Computed density of states near the Fermi level and degree of spin polarisation near the Fermi level of crystals of two elements

For 20 crystals of two elements I calculated the density of states near the Fermi level and degree of spin polarisation near the Fermi level with WC, running the calculations in FLEUR. The results are in the table that follows. The crystal structures used here had already been relaxed with PBEsol. The mean atomic mass is given by the formula and does not depend on the calculations.

| crystal | structure | mean atomic mass (u) | DOS within 0.2 eV of the Fermi level (states/eV per atom) | degree of spin polarisation (%) |
|---|---|---|---|---|
| Co2Mo | cubic Laves | 71.3 | 1.71 | 15 |
| Co3Rh2 | Fmmm | 76.5 | 1.57 | 47 |
| Fe4Rh | R-3m | 65.3 | 1.39 | 2 |
| CoRu | R-3m | 80.0 | 1.38 | 5 |
| Co2Rh | I4/mcm | 73.6 | 1.23 | 35 |
| FeNi3 | R-3m | 58.0 | 1.22 | 61 |
| Fe2Ni | CdI2 type | 56.8 | 1.15 | 19 |
| Fe5Ni2 | C2/m | 56.7 | 1.15 | 6 |
| Fe2Ni | Cmme | 56.8 | 1.07 | 3 |
| MnPt5 | Cmmm | 171.7 | 1.05 | 23 |
| Fe2Ni | cubic Laves | 56.8 | 0.87 | 33 |
| CoCu | CsCl type | 61.2 | 0.87 | 67 |
| FeB | Pnma | 33.3 | 0.78 | 77 |
| FeGe | P6/mmm | 64.2 | 0.75 | 56 |
| ScFe2 | cubic Laves | 52.2 | 0.72 | 16 |
| Fe3Ge | P6_3/mmc | 60.0 | 0.70 | 25 |
| MnSi | P2_13 | 41.5 | 0.66 | 39 |
| Fe7W | Im-3m | 71.8 | 0.60 | 9 |
| CoAg | P3m1 | 83.4 | 0.57 | 47 |
| MnB2 | P6/mmm | 25.5 | 0.31 | 1 |

If I sort the crystals by degree of spin polarisation near the Fermi level, the densities of states near the Fermi level show no clear pattern along the list. I find the highest degree of spin polarisation near the Fermi level for FeB, 77 %, and the lowest for MnB2, 1 %.